### Table of electron affinity, minimum direct gap and ionisation energy for films with (10-10) faces

This page collects calculated electron affinity, minimum direct gap and ionisation energy for 13 films with (10-10) faces. The calculations were carried out in CP2K 2026.2 at the LDA level. All structures had been relaxed beforehand, with PBEsol.

| crystal | crystal structure | film | electron affinity (eV) | minimum direct gap (eV) | ionisation energy (eV) |
|---|---|---|---|---|---|
| GaN(10-10) | – | 8 Å, Ga at the surface | 4.41 | 1.68 | 6.0 |
| AlInO3(10-10) | P6_3/mmc | 11.3 Å | 4.72 | 1.32 | 5.9 |
| Pb3Te2Se(10-10) | P-3m1 | 11.6 Å | 4.42 | 0.42 | 4.7 |
| SnC(10-10) | wurtzite | 12.3 Å, H-capped | 2.26 | 2.40 | 4.4 |
| AlN(10-10) | wurtzite | 5.4 Å | 3.27 | 2.77 | 5.9 |
| KTlCl2(10-10) | P-3m1 | 15.0 Å | 2.89 | 3.44 | 6.3 |
| Ga2BN3(10-10) | – | 8 Å, B at the surface | 4.22 | 2.15 | 6.4 |
| SiC(10-10) | P6_3mc | 5.3 Å, H-capped | 1.87 | 3.20 | 5.1 |
| GaSb(10-10) | wurtzite | 14.9 Å | 4.20 | 0.52 | 4.6 |
| GaAs(10-10) | wurtzite | 6.9 Å | 4.01 | 1.10 | 5.0 |
| MgO(10-10) | P6_3/mmc | 12.1 Å | 2.50 | 3.06 | 5.6 |
| Zn2SeS(10-10) | P6_3mc | 6.7 Å | 3.98 | 1.70 | 5.7 |
| ZnS(10-10) | P6_3mc | 7.7 Å | 4.23 | 0.84 | 5.1 |

Among the listed crystals, the electron affinity is largest for AlInO3(10-10), at 4.72 eV, and smallest for SiC(10-10), at 1.87 eV. Crystals with a larger electron affinity tend to have a smaller minimum direct gap. GaN(10-10) and GaSb(10-10) go against this. Although the electron affinity of GaN(10-10) (4.41 eV) is larger than that of GaSb(10-10) (4.20 eV), a larger minimum direct gap is obtained for GaN(10-10): 1.68 eV against 0.52 eV.